# Crystals that contain tin: longitudinal speed of sound, mean nearest-neighbour distance and bulk modulus

Below are MACE-MPA-0 results for 7 crystals that contain tin. The calculations were run in MACE 0.3.16 and give the longitudinal speed of sound, mean nearest-neighbour distance and bulk modulus of each crystal.

| crystal | structure | longitudinal speed of sound (km/s) | mean nearest-neighbour distance (Å) | bulk modulus (GPa) |
|---|---|---|---|---|
| Zn4SiSnO8 | I-4 | 5.60 | 1.859 | 110 |
| ZnSnAsP | I2_12_12_1 | 4.63 | 2.469 | 66 |
| TaSnC2 | P-4m2 | 4.34 | 2.129 | 114 |
| SnO2 | Pbca | 6.21 | 2.070 | 152 |
| Sr2ZrSnO6 | Amm2 | 6.06 | 2.198 | 134 |
| SiSn3Pb2 | P3m1 | 2.82 | 2.753 | 36 |
| ZrSi4Ge2SnO16 | Cm | 8.90 | 1.850 | 229 |

The mean nearest-neighbour distance generally decreases with increasing bulk modulus. This holds for most, though not necessarily all, of the crystals. An example against the trend is Sr2ZrSnO6. Its bulk modulus of 134 GPa exceeds the 110 GPa of Zn4SiSnO8. Its mean nearest-neighbour distance of 2.198 Å is nonetheless larger than that of Zn4SiSnO8, which is 1.859 Å. Of all crystals listed, SiSn3Pb2 has the largest mean nearest-neighbour distance (2.753 Å). ZrSi4Ge2SnO16 has the smallest mean nearest-neighbour distance (1.850 Å).